The table lists the maximum atomic spin moment and maximum gap near the Fermi level of 7 point defects in crystals that contain strontium, calculated with PBEsol in CP2K.

<table>
<tr><th>crystal</th><th>crystal structure</th><th>defect</th><th>max. spin moment of an atom (μB)</th><th>max. gap near the Fermi level (eV)</th></tr>
<tr><td>SrO</td><td>rock salt</td><td>Sr interstitial, cell of 33 atoms</td><td>0.0</td><td>3.325</td></tr>
<tr><td>SrF2</td><td>I4/mmm</td><td>Sr vacancy, −2.25% biaxial strain in the (001) plane, cell of 23 atoms</td><td>0.2</td><td>6.973</td></tr>
<tr><td>Sr2ZrHfO6</td><td>I4/m</td><td>N-doped, cell of 40 atoms</td><td>0.8</td><td>3.112</td></tr>
<tr><td>BaSrTi2O6</td><td>I4mm</td><td>P-doped, cell of 40 atoms</td><td>0.8</td><td>0.408</td></tr>
<tr><td>Sr2ZrTiO6</td><td>I4/m</td><td>16.7% F</td><td>0.8</td><td>2.892</td></tr>
<tr><td>SrSO3</td><td>P2_1/m</td><td>V-doped, cell of 30 atoms</td><td>0.9</td><td>1.688</td></tr>
<tr><td>SrHfTiPbO6</td><td>I-4</td><td>V-doped, cell of 40 atoms</td><td>1.0</td><td>1.660</td></tr>
</table>

There is a general tendency for the maximum gap near the Fermi level to decrease as the maximum atomic spin moment increases. The tendency does not hold for V-doped SrSO3 and P-doped BaSrTi2O6. Although V-doped SrSO3 has the larger maximum atomic spin moment of the two (0.9 μB, 0.8 μB), its maximum gap near the Fermi level of 1.688 eV is larger than the 0.408 eV of P-doped BaSrTi2O6. For the 3 crystals that contain titanium, the mean maximum gap near the Fermi level is 1.653 eV. The remaining crystals give 3.775 eV.